What you see in the table are the minimum direct gap and volume per atom of 15 crystals of space group Pm, calculated with r2SCAN using GPAW. We didn't compute the mean atomic mass. It is set by the formula of each crystal.

```
crystal      minimum direct gap (eV)  volume per atom (Å³)  mean atomic mass (u)
ZnCd2HgSe4                       0.7                27.352                 100.8
Al4Sb2AsP                        0.9                25.393                  57.2
Si5Sn3                           0.5                25.151                  62.1
Ga4Sb2AsP                        0.6                24.977                  78.5
AlGa4In3As8                      0.3                24.881                  78.1
Si4Ge6SnPb                       0.4                23.978                  72.8
Si5Ge7                           0.8                21.678                  54.1
Si5Ge3                           0.9                21.128                  44.8
Zn4SeS3                          2.4                20.212                  54.6
LiAuH2S2                         1.1                16.580                  45.0
HfGe2N4                          2.1                13.807                  54.3
Hf2WMoO10                        1.4                12.936                  56.9
MgZn2CdO4                        1.2                12.821                  41.4
B2AsP                            1.4                12.678                  31.9
Hf2SiSnO8                        3.5                11.236                  52.6
```

The volume per atom is largest for ZnCd2HgSe4 (27.352 Å³) and smallest for Hf2SiSnO8 (11.236 Å³). Roughly speaking, the crystals that have the higher mean atomic mass are also the ones with the larger volume per atom, though there are exceptions. One pair that breaks the pattern is Hf2WMoO10 and Si5Ge3. The mean atomic mass of Hf2WMoO10 is 56.9 u and that of Si5Ge3 is 44.8 u, yet the volume per atom of Hf2WMoO10, 12.936 Å³, is smaller than the 21.128 Å³ of Si5Ge3. AlGa4In3As8 and Al4Sb2AsP break the pattern too. AlGa4In3As8 has the higher mean atomic mass of the two (78.1 u against 57.2 u), but its volume per atom of 24.881 Å³ is smaller than the 25.393 Å³ of Al4Sb2AsP. Si5Ge7 and HfGe2N4 have nearly the same mean atomic mass, 54.1 u and 54.3 u, but their volume per atom differs clearly: 21.678 Å³ against 13.807 Å³. Group the crystals into those that contain oxygen, 3 of them, and the others. The mean volume per atom is 12.331 Å³ for the first group and 21.485 Å³ for the second. One caution: from calculations like these we cannot tell whether all of these crystals can be made, and some of them exist only on paper.